Computed volume per atom, formation energy and density of crystals of four elements

Calculations with PBEsol in GPAW 26.7.0 give the volume per atom, formation energy and density of 9 crystals of four elements. The table collects the results.

| crystal | volume per atom (Å³) | formation energy (eV/atom) | density (g/cm³) |
|---|---|---|---|
| TaNbMoC3 (P3m1) | 10.7 | -0.411 | 10.50 |
| YTiAl2O6 (P4/mmm) | 9.7 | -2.771 | 4.92 |
| WMoSiC (P31m) | 12.4 | -0.113 | 10.75 |
| TiCrCN (Pmmm) | 9.1 | -0.784 | 5.72 |
| LiInCo4Se8 (F-43m) | 19.1 | -0.440 | 6.16 |
| BaTi2PbO6 (P4mm) | 12.6 | -2.771 | 7.04 |
| Sc2Zn2CdPt (Amm2) | 17.3 | -0.557 | 8.45 |
| ZrTi3V2N6 (Pmm2) | 9.5 | -1.610 | 6.12 |
| Si2GeSnP4 (I-4) | 19.4 | 0.052 | 3.97 |

The density reaches its maximum for WMoSiC and its minimum for Si2GeSnP4. The two values are 10.75 g/cm³ and 3.97 g/cm³. No clear connection between the formation energy and the density can be seen here. The mean density is 8.99 g/cm³ among the 3 crystals that contain carbon. It is 6.11 g/cm³ among all other entries.